Point defects in crystals that contain oxygen: maximum atomic spin moment and maximum gap near the Fermi level

Below you find the maximum atomic spin moment and maximum gap near the Fermi level of 13 point defects in crystals that contain oxygen. None of these values were measured. They were calculated with PBEsol in FLEUR MaX-R8.1. The structures used here were not relaxed with the same method. They were relaxed beforehand with r2SCAN.

```
crystal	crystal structure	defect	max. spin moment of an atom (μB)	max. gap near the Fermi level (eV)
HfO2	Pca2_1	25% Y	0.22	4.202
LaOF	R-3m	Cu interstitial, cell of 25 atoms	0.33	1.825
ZnGa2O4	spinel	Ga vacancy, cell of 27 atoms	0.37	2.021
Ba2NbGaO6	P4/mmm	Nb vacancy, cell of 39 atoms	0.44	2.344
ZrO2	Pca2_1	25% Ca	0.51	3.309
YAlO3	R32	16.7% N	0.52	2.702
KLaTi2O6	P4/mmm	16.7% N	0.54	0.803
Sr2ZrSnO6	I4/m	16.7% N	0.54	2.925
Tl2O	–	25% N, sheet	0.56	0.214
Ba2ZrSnO6	P4/mmm	16.7% N	0.60	2.250
Li2O	R-3m	25% N, +2% biaxial strain in the (111) plane	0.61	3.501
Y2O3	P-3m1	11.1% N	0.69	2.806
K2O	antifluorite	N-doped, cell of 24 atoms	0.84	0.978
```

Sorting the crystals by maximum atomic spin moment does not sort them by maximum gap near the Fermi level. No clear link between the two appears here. Let us start with the maximum atomic spin moment. N-doped K2O has the largest maximum atomic spin moment in the table, at 0.84 μB. HfO2 with 25% Y has the smallest, at 0.22 μB.